### A table of band gap and formation energy for crystals of space group P2_1 that contain selenium

In this example, GPAW and PBEsol were used to calculate the band gap and formation energy for 12 crystals of space group P2_1 that contain selenium, and the results are collected in the table below. Keep in mind that the mean atomic mass needs no calculation of this kind, since the formula already fixes it.

| crystal | mean atomic mass (u) | band gap (eV) | formation energy (eV/atom) |
|---|---|---|---|
| Na5AlSe2S2 | 36 | 2.3 | -1.1119 |
| Na3PSe2S2 | 40 | 1.4 | -0.8251 |
| Na5YSe2S2 | 43 | 2.5 | -1.2751 |
| Rb2B2SeS5 | 43 | 2.0 | -0.7382 |
| Na5InSe2S2 | 45 | 1.7 | -1.0024 |
| Na3AsSe2S2 | 46 | 0.7 | -0.7266 |
| Cd3Se3O10 | 46 | 3.2 | -0.9790 |
| LiAgSe | 65 | 0.0 | -0.6105 |
| Co2SbAsSe2 | 79 | 0.4 | -0.3905 |
| Pd2TeSeS2 | 81 | 0.0 | -0.2855 |
| In4Se3S | 91 | 0.4 | -0.4906 |
| Pd2TeSe3 | 96 | 0.0 | -0.2991 |

One trend stands out: when the formation energy is higher, the band gap is in most cases smaller. Exceptions do occur, such as Cd3Se3O10 compared with Na5AlSe2S2. With -0.9790 eV/atom against -1.1119 eV/atom, Cd3Se3O10 has the higher formation energy, but its band gap (3.2 eV) is larger than that of Na5AlSe2S2 (2.3 eV). Compare Rb2B2SeS5 and Na3AsSe2S2: their formation energy is nearly the same (-0.7382 eV/atom and -0.7266 eV/atom), but their band gap differs clearly (2.0 eV and 0.7 eV).